Crystals that contain magnesium, calculated elastic constant C33, maximum atomic spin moment, maximum zone-centre phonon frequency without LO shift and elastic constant C12

The table lists elastic constant C33, maximum atomic spin moment, maximum zone-centre phonon frequency without LO shift and elastic constant C12 for 6 crystals that contain magnesium, calculated with PBEsol in the unnamed code.

| crystal | structure | C33 (GPa) | max. spin moment of an atom (μB) | max. phonon at Γ, no LO shift (cm⁻¹) | C12 (GPa) |
|---|---|---|---|---|---|
| Mg4VO5 | I4/m | 330.7 | 2.276 | 537.7 | 89 |
| MgZnCuO3 | P3m1 | 195.3 | 0.254 | 562.0 | 118 |
| MgTiPt2 | P4/mmm | 247.0 | 0.256 | 315.1 | 91 |
| MgCo3O4 | P4/mmm | 289.7 | 2.468 | 466.9 | 181 |
| MgCu3O4 | P4/mmm | 251.1 | 0.455 | 466.9 | 123 |
| MgFeO2 | P4/mmm | 217.4 | 2.199 | 717.2 | 144 |

- The largest maximum atomic spin moment belongs to MgCo3O4 (2.468 μB), the smallest to MgZnCuO3 (0.254 μB).
- Crystals with a larger maximum atomic spin moment mostly have a higher elastic constant C33 as well.
- MgCo3O4 and Mg4VO5 break the pattern. The maximum atomic spin moment of MgCo3O4 is larger (2.468 μB against 2.276 μB), but its elastic constant C33 is lower (289.7 GPa against 330.7 GPa).